## Crystals of three elements: longitudinal speed of sound and bulk modulus

The table lists the longitudinal speed of sound and bulk modulus of 9 crystals of three elements, calculated with PET-OMAD-S in UPET.

```
crystal   structure  longitudinal speed of sound (km/s)  bulk modulus (GPa)
Si2N2O       Cmc2_1                                9.62               127.4
Lu2YB6         R-3m                                6.99               205.6
Ta3NbC4        Pmmm                                6.20               298.8
GaInN2       P4/nmm                                6.10               179.1
Hf2TiSi6       C222                                5.95               134.8
GeSn6C5        Pmm2                                5.41               108.1
Ga3BAs4       P-43m                                4.95                74.7
LaGa3Pt        I4mm                                3.76                90.8
BaGe2Pb        C2/m                                2.80                37.2
```

Where the bulk modulus is higher, the longitudinal speed of sound is usually higher too. One case against the trend: for Ta3NbC4 the bulk modulus is 298.8 GPa and the longitudinal speed of sound is 6.20 km/s, for Si2N2O the bulk modulus is 127.4 GPa and the longitudinal speed of sound is 9.62 km/s. The higher bulk modulus here comes with the lower longitudinal speed of sound. For Ta3NbC4 the bulk modulus is 298.8 GPa, the highest bulk modulus listed. For BaGe2Pb it is 37.2 GPa, the lowest bulk modulus listed.